For 8 crystals of space group I-42m, the density, isotopically pure lattice thermal conductivity at 300 K and mean nearest-neighbour distance were calculated with PBEsol in VASP 6.6.1, and the results are collected in the following table. The mean atomic mass is included for comparison. It is obtained from the formula rather than from the calculations.

```
crystal	density (g/cm³)	mean atomic mass (u)	lattice thermal conductivity at 300 K, single isotopes (W/(m K))	mean nearest-neighbour distance (Å)
ZnCu2GeTe4	6.04	96.94	10.1	2.558
Ga3AlN4	5.45	36.52	122.3	1.913
Ga3AlAs4	4.89	66.98	29.1	2.453
Al3InSb4	4.64	85.35	16.4	2.687
AlGa2InP4	3.93	50.64	36.6	2.383
Al4As3N	3.81	43.34	27.7	2.137
Si7Sn	3.04	39.41	36.2	2.379
Si7C	2.54	26.08	77.0	2.090
```

A tendency is seen for the isotopically pure lattice thermal conductivity at 300 K to decrease as the mean atomic mass increases: crystals with a higher mean atomic mass mostly show a lower isotopically pure lattice thermal conductivity at 300 K. An exception is provided by Ga3AlN4 and Si7C. The mean atomic mass is higher for Ga3AlN4, at 36.52 u compared with 26.08 u, yet the isotopically pure lattice thermal conductivity at 300 K of Ga3AlN4 is higher, at 122.3 W/(m K) compared with 77.0 W/(m K). The isotopically pure lattice thermal conductivity at 300 K ranges from 10.1 W/(m K) for ZnCu2GeTe4 to 122.3 W/(m K) for Ga3AlN4.